# Volume per atom and density of crystals of space group P4mm

Below are the volume per atom and density of 14 crystals of space group P4mm. None of these numbers are measured. They come from MACE-MPA-0 calculations done in MACE 0.3.16. The average atomic mass is just a consequence of the composition, so it is not an output of the calculations.

```
crystal,volume per atom (Å³),density (g/cm³),mean atomic mass (u)
Ta3Ru3N4,11.66,12.85,90.2
Mn3Co3Pt2,13.11,11.59,91.5
Fe3CoPt,12.69,11.03,84.3
FeCoNi9Pt,11.47,10.11,69.8
CoNi2Cu,11.19,8.90,60.0
Co3Ni3Cu2,11.20,8.89,60.0
VBiO3,13.15,7.78,61.6
Nb2Cr2CN,11.54,7.58,52.6
AlCoCu2,11.93,7.41,53.3
BaPd2AsP,21.78,6.96,91.2
WSeO6,14.66,5.08,44.9
SrZrO3,14.91,5.05,45.4
Sr2ZrTiO6,13.69,4.98,41.0
KSbSO2,19.61,3.81,45.0
```

- The volume per atom is largest for BaPd2AsP, with 21.78 Å³, and smallest for CoNi2Cu, with 11.19 Å³.
- Crystals with a higher density tend to have a smaller volume per atom, though this is a tendency rather than a strict rule.
- An example that does not fit is Ta3Ru3N4 against CoNi2Cu: 12.85 g/cm³ against 8.90 g/cm³ in density, but 11.66 Å³ against 11.19 Å³ in volume per atom, so the volume per atom of Ta3Ru3N4 is larger.
- The mean atomic mass explains why Ta3Ru3N4 is denser than CoNi2Cu despite its larger volume per atom. Its atoms weigh 90.2 u on average, compared with 60.0 u for CoNi2Cu, and that difference outweighs the difference in volume.
- A similar case is Mn3Co3Pt2 against Co3Ni3Cu2. The density of Mn3Co3Pt2 is higher (11.59 g/cm³ versus 8.89 g/cm³), but its volume per atom of 13.11 Å³ is larger than the 11.20 Å³ of Co3Ni3Cu2.
- Mn3Co3Pt2 has the larger volume per atom, yet it is the denser of the two. The reason is that its atoms are heavier on average: 91.5 u against 60.0 u for Co3Ni3Cu2. Density is mean atomic mass over volume per atom, so the heavier atoms more than make up for the extra room.
- Splitting the table helps here: the 6 crystals that contain cobalt average 11.93 Å³ in volume per atom, the others 15.12 Å³.

It is worth remembering that a calculation of this type cannot say whether a crystal can be made. Some of the ones listed here exist only on paper.